For 8 crystals that contain selenium, I calculated the longitudinal speed of sound, bulk modulus, formation energy and Young's modulus with PBE+D3(BJ) in VASP, and the results are in the table below.

| crystal | structure | longitudinal speed of sound (km/s) | bulk modulus (GPa) | formation energy (eV/atom) | Young's modulus (GPa) |
|---|---|---|---|---|---|
| SeS5 | P1 | 3.28 | 17 | -0.061 | 24.50 |
| SeS | C2 | 3.08 | 20 | -0.005 | 30.81 |
| BiSe | P2_1/c | 2.43 | 32 | -0.193 | 30.98 |
| Ga4Te2SeS | Pm | 3.21 | 29 | -0.447 | 43.44 |
| TeSe5 | C2 | 3.12 | 30 | 0.003 | 47.05 |
| Sb4Te3Se3 | P2/m | 3.37 | 39 | -0.193 | 61.57 |
| ZnSe | zinc blende | 4.34 | 63 | -0.655 | 71.64 |
| AsPTe2Se | R3m | 3.79 | 45 | 0.011 | 75.13 |

Crystals with a higher longitudinal speed of sound mostly have a higher Young's modulus as well, though not in every case. SeS5 and BiSe go the other way. The longitudinal speed of sound is 3.28 km/s for SeS5 and 2.43 km/s for BiSe, so higher for SeS5, but the Young's modulus of SeS5 is lower, 24.50 GPa against 30.98 GPa. ZnSe has the highest longitudinal speed of sound in the table, at 4.34 km/s, and BiSe the lowest, at 2.43 km/s.